Using PBEsol as implemented in VASP 6.6.1, we computed the Poisson's ratio and Grüneisen parameter of 8 crystals of three elements. The table below summarizes these values.

<table>
<tr><th>crystal</th><th>structure</th><th>Poisson's ratio</th><th>Grüneisen parameter at 300 K</th></tr>
<tr><td>AlB3P4</td><td>P3m1</td><td>0.215</td><td>0.1</td></tr>
<tr><td>AlAgSe2</td><td>I-42d</td><td>0.366</td><td>0.4</td></tr>
<tr><td>ZnCdTe2</td><td>P3m1</td><td>0.334</td><td>0.7</td></tr>
<tr><td>CuBSe2</td><td>I-42d</td><td>0.279</td><td>1.1</td></tr>
<tr><td>CaTiO3</td><td>R-3</td><td>0.313</td><td>1.1</td></tr>
<tr><td>Rb6Te2Se</td><td>Immm</td><td>0.307</td><td>1.3</td></tr>
<tr><td>BaAuSb</td><td>P6_3/mmc</td><td>0.263</td><td>1.5</td></tr>
<tr><td>CoPtSi</td><td>half-Heusler</td><td>0.341</td><td>1.8</td></tr>
</table>

Of all the entries, CoPtSi reaches the largest Grüneisen parameter, 1.8, whereas AlB3P4 shows the smallest, 0.1. Across these crystals, knowing the Poisson's ratio says little about the Grüneisen parameter.